The table lists density and elastic constant C12 for 15 crystals of space group R-3m that contain bismuth, calculated with PET-OMAD-S in UPET 0.3.1.

```
crystal     density (g/cm³)  C12 (GPa)
Ca4Ag2PbBi              6.2       26.9
CsBiTe2                 6.2        9.7
Ca4Cu2PbBi              5.8       28.5
LiBiTe2                 6.9       19.9
Ag2Bi                  11.0       60.6
CaZrBi2                 7.9       31.9
NaBiS2                  5.2       26.0
NaBiSe2                 6.1       20.4
TaBiS2                  9.7       77.0
Ca4Li2PbBi              4.4       16.1
MgHfBi2                 9.7       33.0
Bi3Sb2Te5               8.1       43.0
Ca4Au2PbBi              7.7       39.8
TlBiS2                  7.6       23.9
ScAlBi2                 7.8       39.8
```

Crystals with a higher density mostly have a higher elastic constant C12. Not every pair follows this. For LiBiTe2 the density is 6.9 g/cm³, for Ca4Cu2PbBi it is 5.8 g/cm³, yet the elastic constant C12 of LiBiTe2, at 19.9 GPa, is lower than the 28.5 GPa of Ca4Cu2PbBi. The mean density is 6.0 g/cm³ among the 4 crystals that contain lead and 7.8 g/cm³ among the rest. The density ranges from 4.4 g/cm³ for Ca4Li2PbBi to 11.0 g/cm³ for Ag2Bi.

These calculations do not show whether all of these crystals can be made, and some exist only on paper.